# Calculated minimum direct gap and effective hole mass of single layers

Listed below are 6 single layers with their minimum direct gap and effective hole mass. The values were calculated in FLEUR at the PBEsol level. Before these calculations, all structures had been relaxed with PBE.

```
crystal    minimum direct gap (eV)  hole mass (mₑ)
ScSnSbTe4                    0.604           0.193
YSnSbTe4                     0.601           0.214
LaSnSbTe4                    0.684           0.281
SnSe2                        1.050           0.357
ZrTiPt2S8                    0.639           0.606
BN                           4.620           0.634
```

In most cases, a larger effective hole mass went with a larger minimum direct gap. The tendency did not hold for YSnSbTe4 and ScSnSbTe4. YSnSbTe4 had an effective hole mass of 0.214 mₑ and a minimum direct gap of 0.601 eV, while ScSnSbTe4 had 0.193 mₑ and 0.604 eV, so the larger effective hole mass came with the smaller minimum direct gap. Of the crystals in the table, 3 contain tellurium. Their minimum direct gap averaged 0.630 eV, whereas the others averaged 2.103 eV.